**Calculated density of states near the Fermi level and defect formation energy of nickel vacancies**

We report here the density of states near the Fermi level and defect formation energy of 7 nickel vacancies, as calculated at the PBE level in VASP.

```
crystal      crystal structure                                                      defect  DOS within 0.4 eV of the Fermi level (states/eV per atom)  defect formation energy (eV)
NiSi                      Pnma                                Ni vacancy, cell of 31 atoms                                                        0.3                           2.0
Al2NiRu                 P4/mmm                                Ni vacancy, cell of 31 atoms                                                        0.4                           1.4
Al4Ni3                    C2/m                  Ni vacancy (8-fold site), cell of 34 atoms                                                        0.5                           0.5
ZrNiRuSi2                I-4m2                                Ni vacancy, cell of 24 atoms                                                        0.6                           2.2
Fe3CoNi3Pt5               P2/m  Ni vacancy (next to 1 Co, 4 Fe and 7 Pt), cell of 23 atoms                                                        0.9                           1.5
FeCoNi                    I4mm                                Ni vacancy, cell of 26 atoms                                                        1.1                           1.9
YNi5                    P6/mmm                  Ni vacancy (8-fold site), cell of 35 atoms                                                        1.1                           1.7
```

No clear relationship between the defect formation energy and the density of states near the Fermi level is apparent in this table. The highest defect formation energy in the table is that of the Ni vacancy in ZrNiRuSi2 (2.2 eV), and the lowest is that of the Ni vacancy in Al4Ni3 (0.5 eV). Defect energies refer to neutral defects and to atoms exchanged with the pure elements.